Calculated minimum direct gap and ionisation energy of films with (110) faces

The table below gives the minimum direct gap and ionisation energy for 9 films with (110) faces, all of them calculated with PBE+D3 in CP2K. The crystal structures were relaxed beforehand with PBE.

| crystal | crystal structure | film | minimum direct gap (eV) | ionisation energy (eV) |
|---|---|---|---|---|
| InCuSe2(110) | I-42d | 6.2 Å | 1.0 | 5.144 |
| AlAs(110) | zinc blende | 18.2 Å | 1.6 | 5.381 |
| AgPS3(110) | C2/m | 11.3 Å | 1.6 | 5.777 |
| BaSe(110) | rock salt | 14.1 Å | 1.8 | 3.903 |
| NaLaO2(110) | I4_1/amd | 10.2 Å | 1.9 | 3.448 |
| MgTe(110) | zinc blende | 20.7 Å | 2.1 | 5.061 |
| Cs2GaAgF6(110) | Fm-3m | 12.7 Å | 2.7 | 6.403 |
| AlN(110) | zinc blende | 9.3 Å | 3.0 | 5.724 |
| Cs2LiCl3(110) | Cmcm | 8.4 Å | 4.3 | 5.228 |

In this set, the ionisation energy is highest for Cs2GaAgF6(110) and lowest for NaLaO2(110), at 6.403 eV and 3.448 eV respectively. I see no systematic connection between the minimum direct gap and the ionisation energy in these data. The crystals AgPS3(110) and AlN(110) have nearly the same ionisation energy, 5.777 eV and 5.724 eV, yet their minimum direct gaps differ clearly, 1.6 eV against 3.0 eV.